### Minimum optical phonon frequency and volume per atom for a set of crystals of space group P-43m

Here are 10 crystals of space group P-43m with their minimum optical phonon frequency and volume per atom, all calculated with PBEsol in Quantum ESPRESSO 7.5.

```
crystal   min. optical phonon at Γ (cm⁻¹)  volume per atom (Å³)
In4SbP3                             52.04                 27.47
Mg3CdS4                             77.66                 23.06
Ga3InAs4                            58.60                 23.99
Al4Sb3P                             66.08                 26.69
Li4SO                               13.33                 16.96
Au4SO                               34.14                 20.02
In4As3P                             50.41                 27.49
NbAg3S4                             50.28                 26.13
Ga3InSb4                            43.26                 29.94
Zn4Te3S                             56.99                 25.55
```

I see no clear relation between the minimum optical phonon frequency and the volume per atom in this table. The minimum optical phonon frequency is highest for Mg3CdS4, at 77.66 cm⁻¹, and lowest for Li4SO, at 13.33 cm⁻¹.